Below are surface energy and mean nearest-neighbour distance of 12 films with (010) faces. They come from PET-MAD-S 1.6 calculations run in UPET.

```
crystal           crystal structure    film  surface energy (J/m²)  mean nearest-neighbour distance (Å)
AlB3PN3(010)                     Cm   5.6 Å                    1.1                               1.5391
Si5C3(010)                       Cm   4.8 Å                    1.4                               1.7979
Ta3B4(010)                     Immm   6.5 Å                    3.9                               2.0282
ZrHfNbN3(010)                  Imm2   8.9 Å                    1.3                               2.1801
Y2Sc2InN5(010)                 Immm   7.0 Å                    1.2                               2.2741
Ga2In3As2P3(010)                 Cm   8.3 Å                    0.6                               2.4278
Ga5InAs6(010)                    Cm   6.1 Å                    0.7                               2.4577
Ta2AsP(010)                    Imm2   8.5 Å                    2.7                               2.5189
K2Au2GeSe4(010)                Fddd  14.0 Å                    0.2                               2.5988
BaAg2SnSe4(010)                I222   3.9 Å                    0.3                               2.6071
AlIn2Sb3(010)                  Imm2   6.8 Å                    0.5                               2.7387
Ge2Sb2Te5(010)                   Cm   9.0 Å                    0.2                               2.7936
```

The mean nearest-neighbour distance and the surface energy tend to move in opposite directions. The tendency does not hold for Ta2AsP(010) and AlB3PN3(010). Ta2AsP(010) has a larger mean nearest-neighbour distance (2.5189 Å vs. 1.5391 Å). Its surface energy is nonetheless higher (2.7 J/m² vs. 1.1 J/m²). The largest mean nearest-neighbour distance belongs to Ge2Sb2Te5(010). The smallest belongs to AlB3PN3(010).